Crystals of space group P-4m2: calculated volume per atom, band gap, density and lattice parameter c

The volume per atom, band gap, density and lattice parameter c reported here for 9 crystals of space group P-4m2 are calculated values. I obtained them with RPBE, as implemented in Quantum ESPRESSO, and list them in the table.

```
crystal,volume per atom (Å³),band gap (eV),density (g/cm³),c (Å)
GaInN2,14.064,0.205,6.27,4.87
ScAlN2,12.708,2.242,3.27,4.70
MgZnO2,12.613,1.985,4.01,4.60
YTaO4,11.919,2.513,7.75,5.51
LuNbO4,11.530,1.881,7.97,5.41
LuTaO4,11.462,2.653,10.14,5.39
GaAlN2,11.350,2.652,4.56,4.49
NbAlO4,10.259,2.184,4.96,5.28
AlBN2,8.232,3.150,3.32,4.14
```

- As a rule, though not without exception, a crystal with a larger band gap has a smaller volume per atom here.
- I find a departure from this tendency in ScAlN2 and LuNbO4. The band gap is 2.242 eV for ScAlN2 and 1.881 eV for LuNbO4, so it is larger for ScAlN2, yet the volume per atom of ScAlN2, 12.708 Å³, is larger than the 11.530 Å³ of LuNbO4.
- At 3.150 eV, the band gap of AlBN2 is the largest in the table. The smallest band gap, 0.205 eV, belongs to GaInN2.

Calculations with RPBE usually overestimate volumes by a small amount, which leads to slightly underestimated densities.